Distance to the site's neighbours and change in volume per atom of point defects in crystals that contain arsenic

The distance to the site's neighbours and change in volume per atom given here for 9 point defects in crystals that contain arsenic come from PBE calculations in VASP 6.6.1.

```
crystal      crystal structure                                                               defect  mean distance to neighbours (Å)  change in volume (%)
AlIn2AsP2                 P3m1                                            C-doped, cell of 24 atoms                           2.1791                 -3.83
AlIn6As2P5                 R3m                                                             16.7% Si                           2.4463                 -3.46
BaCd2As2                 P-3m1                                                             16.7% Al                           2.5996                 -0.44
In4As3P                     Cm                                                             16.7% Si                           2.6059                 -0.64
GaInAsP                   C222  Sn-doped, −2.4% biaxial strain in the (110) plane, cell of 32 atoms                           2.6211                  1.71
NbAs                    I4_1md                                                               10% Zr                           2.6865                  1.44
InAs                     I-4m2                       6.25% S, −1% biaxial strain in the (001) plane                           2.6916                  0.36
Ga2In2SbAs3               Amm2                                                             12.5% Pb                           2.8306                  1.34
Ga4SbAs3                   R3m                                                               25% Sn                           2.8401                  8.32
```

Of these crystals, Ga4SbAs3 with 25% Sn has the largest distance to the site's neighbours, at 2.8401 Å, and C-doped AlIn2AsP2 the smallest distance to the site's neighbours, at 2.1791 Å. Distance to the site's neighbours and change in volume per atom tend to rise together: a larger distance to the site's neighbours mostly means a larger change in volume per atom. InAs with 6.25% S is an exception: its distance to the site's neighbours is larger than that of Sn-doped GaInAsP (2.6916 Å against 2.6211 Å), yet its change in volume per atom is smaller (0.36 % against 1.71 %). For Ga2In2SbAs3 with 12.5% Pb the distance to the site's neighbours is 2.8306 Å and the change in volume per atom is 1.34 %. For Ga4SbAs3 with 25% Sn they are 2.8401 Å and 8.32 %, so only the change in volume per atom differs clearly. The 4 crystals that contain phosphorus have a mean distance to the site's neighbours of 2.4631 Å, the others one of 2.7297 Å.